## The bulk modulus, shear modulus, lattice parameter c and Poisson's ratio of crystals with the rutile structure

We calculated the bulk modulus, shear modulus, lattice parameter c and Poisson's ratio of 7 crystals with the rutile structure with CHGNet 0.3.0 in the chgnet package, and the results are listed below.

| crystal | bulk modulus (GPa) | shear modulus (GPa) | c (Å) | Poisson's ratio |
|---|---|---|---|---|
| FeF2 | 67.1 | 18 | 3.3654 | 0.3760 |
| MnF2 | 60.6 | 24 | 3.3418 | 0.3274 |
| SnO2 | 147.5 | 55 | 3.2327 | 0.3335 |
| HfO2 | 215.8 | 84 | 3.2212 | 0.3271 |
| TiO2 | 197.0 | 91 | 2.9673 | 0.2997 |
| GeO2 | 184.6 | 99 | 2.9056 | 0.2721 |
| SiO2 | 208.9 | 148 | 2.6976 | 0.2142 |

There are no exceptions in this table: ranking by lattice parameter c gives precisely the reverse of ranking by shear modulus. SiO2 2.6976 Å, GeO2 2.9056 Å, SnO2 3.2327 Å: along this series, where one element moves down its group, the lattice parameter c rises at every step. Of all the crystals in the table, FeF2 has the largest lattice parameter c at 3.3654 Å, while SiO2 has the smallest lattice parameter c at 2.6976 Å.